### Summary of longitudinal speed of sound, elastic constant C13 and volume per atom in crystals that contain germanium

This table covers 10 crystals that contain germanium. Their longitudinal speed of sound, elastic constant C13 and volume per atom were calculated in UPET 0.3.1 at the PET-OMAD-S+D3(BJ) level. Mean atomic mass is set by the formula alone and is not a calculated quantity.

```
crystal     structure  longitudinal speed of sound (km/s)  mean atomic mass (u)  C13 (GPa)  volume per atom (Å³)
Si3GeO8           R-3                               10.64                  23.7      195.8                   7.6
Si3Ge3N8         R-3m                                9.98                  29.6       88.0                   8.9
ZnGeN2           R-3m                                7.09                  41.5       78.8                   9.3
GeO2           rutile                                8.07                  34.9      166.4                   9.3
GeO2         P4_2/mnm                                8.00                  34.9      165.8                   9.3
SiGe5N8          R-3m                                9.03                  35.9       68.7                   9.5
SiGe5N8           I-4                                7.86                  35.9      167.0                  10.8
Ru4Si3Ge           R3                                6.13                  70.1      133.2                  12.8
In4GeP2Te       I-42m                                3.94                  90.2       44.4                  27.7
In4GeSb2Te      I-42m                                3.42                 112.9       39.1                  32.2
```

The highest longitudinal speed of sound in the table belongs to Si3GeO8 (10.64 km/s), the lowest to In4GeSb2Te (3.42 km/s). As the mean atomic mass rises, the longitudinal speed of sound mostly drops, though not in every case.

SiGe5N8 (R-3m) runs against this trend: its mean atomic mass is higher than that of GeO2 (P4_2/mnm) (35.9 u against 34.9 u), yet its longitudinal speed of sound, at 9.03 km/s, is higher than the 8.00 km/s of GeO2 (P4_2/mnm). Averaged over the 5 entries that contain silicon, the longitudinal speed of sound is 8.73 km/s. For the rest it is 6.10 km/s.